MACE was used with MACE-MPA-0 to calculate the volume per atom, elastic constant C12 and elastic constant C13 of the 20 crystals of space group P3m1 that contain silver tabulated below.

| crystal | volume per atom (Å³) | C12 (GPa) | C13 (GPa) |
|---|---|---|---|
| AgAuPd2Ge2 | 17.000 | 127.3 | 71.3 |
| Co3CuAg2 | 13.698 | 120.6 | 65.3 |
| Co7Ag2Sn3 | 14.612 | 110.4 | 84.5 |
| InNi3CuAg | 13.762 | 105.2 | 74.0 |
| AgAuPd2Sb2 | 19.172 | 102.8 | 74.5 |
| Co3Ag5PdSn3 | 16.961 | 96.0 | 66.2 |
| Cu2Ag2Au3Sn2 | 17.986 | 90.9 | 68.8 |
| Al2CoAg | 14.882 | 85.9 | 75.2 |
| AgAuPd2Sn | 19.594 | 84.8 | 56.7 |
| TiAlAg | 17.074 | 82.0 | 57.2 |
| Ag5Pd4Sn3 | 18.011 | 81.4 | 61.6 |
| In2Co3Cu3Ag3Pd | 16.714 | 76.3 | 63.4 |
| InCuAg | 17.628 | 74.5 | 50.2 |
| Al2CuAg | 15.482 | 71.7 | 66.9 |
| LaAgTeO | 25.938 | 65.3 | 30.1 |
| In3NiAg | 20.647 | 61.1 | 50.9 |
| Li3Ag3AsP | 17.212 | 57.9 | 26.0 |
| In5Cu6Ag | 18.459 | 57.7 | 56.0 |
| CuAgSnBi | 23.132 | 46.6 | 38.7 |
| CdAg2Sn | 21.535 | 45.1 | 40.3 |

Crystals with a higher elastic constant C12 generally also have a higher elastic constant C13, although the pattern is not without exceptions. Co3CuAg2 and Al2CoAg go against this tendency. The elastic constant C12 of Co3CuAg2 is higher (120.6 GPa compared with 85.9 GPa), but its elastic constant C13, at 65.3 GPa, is lower than the 75.2 GPa of Al2CoAg. Although their elastic constant C12 is almost identical, 57.9 GPa for Li3Ag3AsP and 57.7 GPa for In5Cu6Ag, the two differ markedly in elastic constant C13: 26.0 GPa against 56.0 GPa. The mean elastic constant C12 is 101.5 GPa for the 4 crystals that contain gold and 77.4 GPa for those that do not. Of the crystals listed, CdAg2Sn has the lowest elastic constant C12 (45.1 GPa) and AgAuPd2Ge2 the highest (127.3 GPa).